Computed density and volume per atom for crystals of space group Imma

For 14 crystals of space group Imma, the table reports the density and volume per atom as calculated with r2SCAN in the unnamed plane-wave code.

| crystal | density (g/cm³) | volume per atom (Å³) |
|---|---|---|
| InGaZnO4 | 6.472 | 11.51 |
| MgZrO3 | 4.585 | 11.84 |
| CoNiSi4 | 5.033 | 12.65 |
| TaCoCu | 13.077 | 12.84 |
| BaHfSn2O7 | 7.519 | 13.36 |
| LiTaTeO6 | 5.111 | 14.85 |
| YCu2 | 6.778 | 17.64 |
| SiO2 | 1.794 | 18.54 |
| MgZnSiS4 | 3.105 | 18.80 |
| Ca3GeO | 3.326 | 20.85 |
| WSnS4 | 5.203 | 22.91 |
| Si2Sn | 3.949 | 24.51 |
| KBiS2 | 4.916 | 26.36 |
| KHg2 | 7.728 | 31.54 |

- Knowing the density of a crystal here says little about its volume per atom.
- To obtain the density in g/cm³, one divides the mean atomic mass in u by the volume per atom in Å³ and multiplies the result by 1.6605.
- Averaged over the 6 crystals that contain oxygen, the volume per atom is 15.16 Å³. The remaining crystals average 20.91 Å³.